### Point defects in crystals that contain boron: calculated substitution energy and change in volume per atom

Here I collect 12 point defects in crystals that contain boron and give their substitution energy and change in volume per atom, each calculated with PBEsol using the unnamed code.

\begin{tabular}{lrrrr}
\hline
crystal & crystal structure & defect & substitution energy (eV) & change in volume (\%) \\
\hline
CoMo3B3 & Cmcm & Pd-doped, cell of 42 atoms & 1.3 & 1.3 \\
CoB & Pnma & Mn-doped, cell of 32 atoms & 0.4 & 0.5 \\
ZrB2 & P6/mmm & V-doped, cell of 24 atoms & 1.7 & -2.7 \\
BC2N & P222\_1 & P-doped, −0.8\% biaxial strain in the (010) plane, cell of 32 atoms & 4.1 & 2.2 \\
Mg3BN3 & P6\_3/mmc & P-doped, cell of 56 atoms & 2.5 & 3.5 \\
YB6 & Pm-3m & C-doped, cell of 28 atoms & 1.2 & -0.7 \\
B2PN & P3m1 & Ge-doped, cell of 36 atoms & 2.2 & 0.4 \\
ThWB4 & Cmmm & Y-doped, cell of 24 atoms & -0.2 & -1.5 \\
ThNi2B2C & I4/mmm & Fe-doped, cell of 30 atoms & 0.3 & 0.0 \\
RuB2 & Pmmn & Ag-doped, cell of 48 atoms & 4.5 & 0.9 \\
AgBC4N4 & P-43m & Se-doped, cell of 40 atoms & 3.0 & 3.2 \\
AlIn3B2Sb6 & C222 & Sn-doped, cell of 24 atoms & 0.3 & -0.3 \\
\hline
\end{tabular}

The highest substitution energy in the table belongs to Ag-doped RuB2, at 4.5 eV, and the lowest to Y-doped ThWB4, at −0.2 eV. On the whole, the substitution energy is higher where the change in volume per atom is larger, though not in every case. The tendency does not hold for Fe-doped ThNi2B2C and V-doped ZrB2. The change in volume per atom of Fe-doped ThNi2B2C is 0.0 % and that of V-doped ZrB2 is −2.7 %, but the substitution energy of Fe-doped ThNi2B2C, 0.3 eV, is lower than the 1.7 eV of V-doped ZrB2. Of the crystals in the table, 4 contain nitrogen. Their mean substitution energy is 3.0 eV, while the others average 1.2 eV. All defects here are neutral. Their energies refer to atoms exchanged with the pure elements.